For 9 crystals of space group I4mm, degree of spin polarisation near the Fermi level, mean nearest-neighbour distance and maximum atomic spin moment were calculated with VASP at the LDA level, and the results are collected below.

| crystal | degree of spin polarisation (%) | mean nearest-neighbour distance (Å) | max. spin moment of an atom (μB) |
|---|---|---|---|
| CoCuAg | 72.3 | 2.495 | 1.48 |
| Fe2Co2Pd | 32.8 | 2.412 | 2.65 |
| Fe2Co2Ni | 9.6 | 2.374 | 1.74 |
| TaNbCrC3 | 24.6 | 2.084 | 1.49 |
| BaCaVO4 | 71.5 | 2.080 | 0.57 |
| BaVCdO4 | 66.6 | 2.054 | 0.64 |
| CaVPbO4 | 78.6 | 2.037 | 0.73 |
| SrCaVO4 | 67.8 | 2.022 | 0.66 |
| BaMgVO4 | 74.0 | 2.010 | 0.46 |

In general, the mean nearest-neighbour distance is larger where the maximum atomic spin moment is larger, with some exceptions. The trend does not hold for Fe2Co2Ni and CoCuAg. Although Fe2Co2Ni has the larger maximum atomic spin moment (1.74 μB against 1.48 μB), its mean nearest-neighbour distance is smaller: 2.374 Å against 2.495 Å. Among these crystals, CoCuAg has the largest mean nearest-neighbour distance (2.495 Å) and BaMgVO4 the smallest (2.010 Å).